Crystals of two elements: Fermi velocity and maximum atomic spin moment

We calculated the Fermi velocity and maximum atomic spin moment of 13 crystals of two elements. The method was WC, and the program was FLEUR. We did not relax the structures again. They had been relaxed with PBEsol before. The mean atomic mass comes from the formula alone, not from the calculations.

```
crystal	structure	mean atomic mass (u)	mean Fermi velocity (×10⁵ m/s)	max. spin moment of an atom (μB)
FeO	rock salt	35.9	3.1	3.59
Fe3Co	Cmmm	56.6	3.1	2.39
Fe3Ge	Cu3Au type	60.0	2.3	2.13
Co3Cu	P4/mmm	60.1	2.9	1.62
NiCu	P4/nmm	61.1	2.3	0.38
NiCu	CsCl type	61.1	2.1	0.01
ZnCo	CsCl type	62.2	2.1	0.64
Fe2Pd	Immm	72.7	3.3	2.75
CoRu	CsCl type	80.0	3.2	1.30
Fe3Pt	Cu3Au type	90.7	3.1	2.53
Ni3Pt	Cu3Au type	92.8	2.6	0.69
CoPd3	P4/mmm	94.5	2.0	2.06
GdPt3	Cu3Au type	185.6	4.2	6.93
```

Crystals with a higher Fermi velocity mostly have a larger maximum atomic spin moment as well. There are exceptions. Compare NiCu (P4/nmm) and CoPd3: Fermi velocity 2.3 ×10⁵ m/s and 2.0 ×10⁵ m/s, maximum atomic spin moment 0.38 μB and 2.06 μB. Here the crystal with the higher Fermi velocity has the smaller maximum atomic spin moment, against the trend.